## Surface energy, electron affinity and minimum direct gap of films that contain aluminium: calculated values

The table lists the calculated surface energy, electron affinity and minimum direct gap of 8 films that contain aluminium, obtained at the PBE level with ABINIT.

| crystal | crystal structure | film | surface energy (J/m²) | electron affinity (eV) | minimum direct gap (eV) |
|---|---|---|---|---|---|
| AlH3(11-20) | R-3c | 6.7 Å | 0.582 | 4.2 | 2.58 |
| Al2Ga3As3P2(11-20) | R3m | 8.0 Å | 0.661 | 4.1 | 1.55 |
| AlAs(110) | zinc blende | 12.2 Å | 0.712 | 4.3 | 1.62 |
| AlGa4P5(100) | Imm2 | 7.8 Å | 0.781 | 4.1 | 1.35 |
| Sc2AlIn2N5(010) | Imm2 | 9.1 Å | 0.861 | 2.8 | 1.27 |
| GaAlP2(11-20) | R3m | 5.8 Å | 0.879 | 5.0 | 0.56 |
| Al2CO(11-20) | P-6m2 | 10.4 Å | 1.186 | 2.9 | 2.34 |
| AlN(110) | zinc blende | 10.9 Å | 2.257 | 3.0 | 2.72 |

Among these crystals, AlN(110) had the largest minimum direct gap, at 2.72 eV, and GaAlP2(11-20) the smallest, at 0.56 eV. The minimum direct gaps did not follow the electron affinities in any evident way. Averaged over the 3 crystals that contain gallium, the minimum direct gap came to 1.15 eV. For the others it was 2.11 eV.